**Calculated density of states near the Fermi level and Fermi velocity of crystals that contain platinum**

We calculated the density of states near the Fermi level and Fermi velocity of 11 crystals that contain platinum with PBE, using GPAW, and collected the results in the table. All structures had first been relaxed with a separate method, PBEsol. The mean atomic mass column needs no calculation of the crystal. The formula fixes it.

| crystal | structure | mean atomic mass (u) | DOS within 0.2 eV of the Fermi level (states/eV per atom) | mean Fermi velocity (×10⁵ m/s) |
|---|---|---|---|---|
| ZnAl2Pt | P-3m1 | 79 | 0.4 | 8.369 |
| Mg2AgPt | P4/mmm | 88 | 0.4 | 7.764 |
| Ni3Pt | Cmmm | 93 | 1.5 | 2.487 |
| Ni3Pt | Cu3Au type | 93 | 1.6 | 2.604 |
| Co2NiPt | Cmmm | 93 | 1.1 | 3.293 |
| MnGaPt | half-Heusler | 107 | 1.0 | 3.085 |
| GaCuPt | half-Heusler | 109 | 0.4 | 9.374 |
| PtSi | wurtzite | 112 | 0.3 | 9.637 |
| MnPtSb | half-Heusler | 124 | 0.3 | 7.927 |
| CrPtTe2 | P-3m1 | 126 | 0.6 | 4.867 |
| CuPt | R-3m | 129 | 0.4 | 7.558 |

The 3 crystals that contain nickel have a mean density of states near the Fermi level of 1.4 states/eV per atom, the others one of 0.5 states/eV per atom. As a rule, the higher the density of states near the Fermi level, the lower the Fermi velocity, though not without exceptions. MnPtSb and GaCuPt break the rule: GaCuPt has a higher density of states near the Fermi level (0.4 states/eV per atom against 0.3 states/eV per atom) and still a higher Fermi velocity (9.374 ×10⁵ m/s against 7.927 ×10⁵ m/s).